Calculated change in volume per atom, maximum atomic spin moment and maximum gap near the Fermi level across iron-doped crystals that contain oxygen

This table gathers 11 iron-doped crystals that contain oxygen and gives the change in volume per atom, maximum atomic spin moment and maximum gap near the Fermi level of each, as PBEsol predicts them in the unnamed code.

```
crystal,crystal structure,defect,change in volume (%),max. spin moment of an atom (μB),max. gap near the Fermi level (eV)
HfSiO4,P2_1,"Fe-doped, cell of 24 atoms",3.74,2.7,1.217
SiO2,P3_221,"Fe-doped, cell of 27 atoms",2.59,2.9,2.164
GeO2,P4_12_12,"Fe-doped, cell of 24 atoms",0.89,2.8,0.936
Ga2O3,C2/m,"Fe-doped, cell of 40 atoms",0.40,3.9,0.975
SnSeO4,Pnma,"Fe-doped, cell of 24 atoms",0.26,3.1,1.024
AlCuO2,P6_3/mmc,"Fe-doped, cell of 32 atoms",0.10,2.6,0.237
HfTiPb2O6,Pmm2,"Fe-doped, cell of 40 atoms",-0.56,2.7,0.952
CrBO3,R-3c,"Fe-doped, cell of 40 atoms",-1.01,2.4,0.530
BaHfSO2,P4mm,"Fe-doped, cell of 40 atoms",-1.37,2.7,0.597
BaSrTi2O6,Pmm2,"Fe-doped, cell of 40 atoms",-1.70,1.5,0.678
Nb2O5,C2/c,"Fe-doped, cell of 28 atoms",-3.21,1.9,0.897
```

Between Fe-doped AlCuO2, at 0.237 eV, and Fe-doped SiO2, at 2.164 eV, lie the maximum gaps near the Fermi level of all the other crystals. Crystals with a larger change in volume per atom mostly have a larger maximum gap near the Fermi level as well. With a change in volume per atom of 0.10 %, Fe-doped AlCuO2 outranks Fe-doped Nb2O5 at -3.21 %. Its maximum gap near the Fermi level, however, comes out smaller: 0.237 eV for Fe-doped AlCuO2 against 0.897 eV for Fe-doped Nb2O5.